# Results: surface energy and mean nearest-neighbour distance of films with (001) faces

Calculated values of surface energy and mean nearest-neighbour distance are given for 8 films with (001) faces. All calculations were carried out in MACE at the MACE-MPA-0 level.

| crystal | crystal structure | film | surface energy (J/m²) | mean nearest-neighbour distance (Å) |
|---|---|---|---|---|
| TiNbN2(001) | I4_1/amd | 6.4 Å | 1.09 | 2.11 |
| Ti2Cu(001) | I4/mmm | 10.6 Å | 2.22 | 2.70 |
| AgReO4(001) | I4_1/a | 14.5 Å | 0.25 | 1.87 |
| Mg2Zn(001) | C2/c | 10.0 Å | 0.55 | 2.93 |
| YAs(001) | rock salt | 8.7 Å | 0.75 | 2.87 |
| TaP4(001) | C2/c | 8.3 Å | 0.97 | 2.25 |
| Rh(001) | fcc | 11.5 Å | 2.38 | 2.69 |
| NbPt2(001) | Immm | 12.7 Å | 2.01 | 2.82 |

Of the crystals listed, Mg2Zn(001) has the largest mean nearest-neighbour distance, 2.93 Å, and AgReO4(001) has the smallest mean nearest-neighbour distance, 1.87 Å. No clear relation between mean nearest-neighbour distance and surface energy is apparent in this table.